Calculations with PBE, run in GPAW, supplied the distance to the site's neighbours and change in volume per atom of the 7 silicon-doped crystals collected in the table below.

| crystal | crystal structure | defect | mean distance to neighbours (Å) | change in volume (%) |
|---|---|---|---|---|
| Cr2Al | I4/mmm | Si-doped, cell of 27 atoms | 2.7070 | -1.1 |
| NaSn2As2 | R-3m | Si-doped, cell of 35 atoms | 2.6588 | 0.0 |
| InAs | zinc blende | Si-doped, cell of 32 atoms | 2.5943 | -0.3 |
| Ge | diamond | Si-doped, cell of 32 atoms | 2.4477 | -0.5 |
| Ga6BiAs5 | Cm | Si-doped, cell of 36 atoms | 2.4411 | 0.2 |
| AlP | I-4m2 | Si-doped, −0.8% biaxial strain in the (001) plane, cell of 54 atoms | 2.4300 | 0.6 |
| GaAs | wurtzite | Si-doped, cell of 36 atoms | 2.4253 | 0.5 |

As a rule, crystals with a larger change in volume per atom here have a smaller distance to the site's neighbours, though the pattern is not without exceptions. The trend does not always hold. Si-doped NaSn2As2 has a larger change in volume per atom than Si-doped Ge (0.0 % against -0.5 %), yet its distance to the site's neighbours is larger: 2.6588 Å compared with 2.4477 Å. Of all the crystals listed, Si-doped AlP has the largest change in volume per atom, namely 0.6 %, and Si-doped Cr2Al the smallest, namely -1.1 %.